Calculated density of states near the Fermi level, distance to the site's neighbours and change in volume per atom of niobium-doped crystals

For 6 niobium-doped crystals, the density of states near the Fermi level, distance to the site's neighbours and change in volume per atom were calculated with PBEsol in the unnamed code. The results follow.

| crystal | crystal structure | defect | DOS within 0.4 eV of the Fermi level (states/eV per atom) | mean distance to neighbours (Å) | change in volume (%) |
|---|---|---|---|---|---|
| ZrHfV4 | F-43m | Nb-doped, cell of 24 atoms | 1.7 | 3.004 | -0.81 |
| UReB4 | Cmmm | Nb-doped, cell of 24 atoms | 0.6 | 2.739 | -2.06 |
| Mo3B2 | P4/mbm | Nb-doped, cell of 30 atoms | 0.5 | 2.627 | 0.60 |
| TiSi2 | P6_222 | Nb-doped, cell of 27 atoms | 0.4 | 2.676 | 0.49 |
| CoSi2 | fluorite | Nb-doped, cell of 24 atoms | 0.4 | 2.351 | 2.78 |
| MoP | WC type | Nb-doped, cell of 36 atoms | 0.4 | 2.465 | 0.52 |

The distance to the site's neighbours and the change in volume per atom broadly move in opposite directions across the table. An exception is Nb-doped ZrHfV4. With a larger distance to the site's neighbours than Nb-doped UReB4 (3.004 Å and 2.739 Å), it has the larger change in volume per atom (-0.81 % and -2.06 %). Of all entries, Nb-doped ZrHfV4 has the largest distance to the site's neighbours, at 3.004 Å. Nb-doped CoSi2 has the smallest, at 2.351 Å.